Calculated shear modulus and elastic constant C44 for crystals that contain rubidium

Calculated values of shear modulus and elastic constant C44 are given for 12 crystals that contain rubidium. The calculations used MACE-MPA-0 in MACE.

```
crystal           structure  shear modulus (GPa)  C44 (GPa)
RbLaSn2O6            P4/mmm                83.69         77
Rb4HfSe4              P-43m                 8.87          8
Rb4CuIrC4             P-3m1                16.47          5
RbAsO3     cubic perovskite                87.52        105
RbIO4                 F-43m                 4.17          7
RbLaAu4O8               I-4                33.26         37
RbLi6BiO6              R-3m                52.74         51
Rb3Sr            Cu3Au type                 1.50          2
RbF               rock salt                12.81         10
RbTaCuN2              P-4m2                16.26          6
Rb4TiSe4              P-43m                 8.13          7
Rb2TeBr6              Fm-3m                 4.40          5
```

The highest shear modulus belongs to RbAsO3 and the lowest shear modulus to Rb3Sr. Where the elastic constant C44 is higher, the shear modulus is mostly higher too.

Compare Rb4HfSe4 with Rb4CuIrC4: the elastic constant C44 is 8 GPa against 5 GPa, so higher for Rb4HfSe4, while the shear modulus of Rb4HfSe4 is lower, 8.87 GPa against 16.47 GPa. Crystals that contain oxygen (5 in the table) average 52.28 GPa in shear modulus, and the rest 9.78 GPa.